**A survey of heat capacity at 300 K, static permittivity and isotopically pure lattice thermal conductivity at 300 K in crystals that contain oxygen**

The 10 crystals that contain oxygen in the table below are compared by their heat capacity at 300 K, static permittivity and isotopically pure lattice thermal conductivity at 300 K. Every entry is a calculated value, obtained with PBEsol as implemented in VASP.

| crystal | structure | isobaric heat capacity at 300 K (J/(K·mol of atoms)) | static relative permittivity | lattice thermal conductivity at 300 K, single isotopes (W/(m K)) |
|---|---|---|---|---|
| SiGeO4 | I-4 | 16 | 4.5 | 12 |
| Si2N2O | Cmc2_1 | 14 | 6.2 | 78 |
| K2HgO2 | I4/mmm | 23 | 6.5 | 3 |
| Na2O | antifluorite | 23 | 7.2 | 8 |
| K2O | antifluorite | 25 | 8.7 | 3 |
| CaSnB2O6 | R-3 | 16 | 9.1 | 11 |
| MgZnO2 | R-3m | 20 | 16.2 | 11 |
| Zr2SiGeO8 | I-4 | 17 | 17.1 | 11 |
| Zr3HfO8 | I-42m | 19 | 51.9 | 4 |
| ZrHf3O8 | I-42m | 19 | 58.8 | 4 |

Of all the entries, K2O shows the highest heat capacity at 300 K and Si2N2O the lowest: 25 J/(K·mol of atoms) against 14 J/(K·mol of atoms). Broadly speaking, heat capacity at 300 K and isotopically pure lattice thermal conductivity at 300 K move in opposite directions in this table. One departure from the rule concerns Na2O and Zr3HfO8. Although Na2O has the higher heat capacity at 300 K (23 J/(K·mol of atoms), compared with 19 J/(K·mol of atoms)), its isotopically pure lattice thermal conductivity at 300 K of 8 W/(m K) is higher than the 4 W/(m K) of Zr3HfO8.